The table lists the transverse speed of sound, longitudinal speed of sound, band gap and maximum atomic spin moment of 9 crystals of space group R-3m, calculated with PBE in the unnamed code.

\begin{tabular}{lrrrr}
\hline
crystal & transverse speed of sound (km/s) & longitudinal speed of sound (km/s) & band gap (eV) & max. spin moment of an atom (μB) \\
\hline
MnO & 2.86 & 6.172 & 0.85 & 4.0 \\
FeO & 2.93 & 6.352 & 0.00 & 3.3 \\
Cr3AlCd2S8 & 2.88 & 5.594 & 0.77 & 2.7 \\
CrAl3Cd2S8 & 3.05 & 5.842 & 1.45 & 2.7 \\
Zn2Cr3AlS8 & 3.41 & 6.235 & 0.42 & 2.7 \\
Zn2CrAl3S8 & 3.66 & 6.572 & 1.40 & 2.6 \\
CoO & 3.28 & 6.515 & 0.00 & 2.3 \\
Ti2MnB6 & 6.55 & 10.269 & 0.00 & 2.2 \\
Ni3Ru & 3.28 & 6.060 & 0.00 & 0.6 \\
\hline
\end{tabular}

Of all entries, Ti2MnB6 has the highest longitudinal speed of sound (10.269 km/s) and Cr3AlCd2S8 the lowest (5.594 km/s). Crystals with a higher longitudinal speed of sound mostly have a higher transverse speed of sound as well. FeO departs from this pattern relative to Ni3Ru. Its longitudinal speed of sound is higher, 6.352 km/s against 6.060 km/s, while its transverse speed of sound is lower, 2.93 km/s against 3.28 km/s.